**Volume per atom, Debye temperature, Grüneisen parameter and entropy at 298 K across crystals that contain tungsten**

The table below lists the volume per atom, Debye temperature, Grüneisen parameter and entropy at 298 K of 14 crystals that contain tungsten, all calculated with PBEsol in Quantum ESPRESSO 7.5.

| crystal | structure | volume per atom (Å³) | elastic Debye temperature (K) | Grüneisen parameter at 300 K | entropy at 298 K (J/(K·mol of atoms)) |
|---|---|---|---|---|---|
| ZrW2 | cubic Laves | 18.12 | 322 | 1.409 | 33.5 |
| NbW2 | I4/mmm | 16.19 | 368 | 1.578 | 31.1 |
| NbW3 | Fm-3m | 16.02 | 370 | 1.585 | 31.2 |
| TaW2Mo | P4/mmm | 15.97 | 365 | 1.599 | 31.9 |
| TaW2 | I4/mmm | 16.20 | 347 | 1.633 | 32.9 |
| TaW7 | Im-3m | 15.86 | 374 | 1.656 | 32.5 |
| WMo | P4/nmm | 15.48 | 409 | 1.667 | 30.7 |
| WSi2 | I4/mmm | 13.35 | 620 | 1.677 | 21.5 |
| Ba2MgWO6 | Fm-3m | 13.15 | 466 | 1.687 | 22.3 |
| TaNbW2 | P4/mmm | 16.46 | 301 | 1.709 | 33.1 |
| WMoC2 | P-3m1 | 10.31 | 678 | 1.812 | 17.2 |
| PtW | Pmma | 15.04 | 378 | 2.241 | 35.4 |
| ReW | CsCl type | 15.15 | 362 | 2.420 | 38.9 |
| WN | WC type | 10.08 | 513 | 2.769 | 23.5 |

Crystals with a larger volume per atom mostly have a smaller Grüneisen parameter, though not in every case. Compare TaNbW2 and TaW2Mo: TaNbW2 has a volume per atom of 16.46 Å³ and TaW2Mo one of 15.97 Å³, so TaNbW2 has the larger volume per atom. Its Grüneisen parameter is larger, though: 1.709 for TaNbW2, 1.599 for TaW2Mo. Of all the crystals here, ZrW2 has the smallest Grüneisen parameter, 1.409, and WN the largest, 2.769.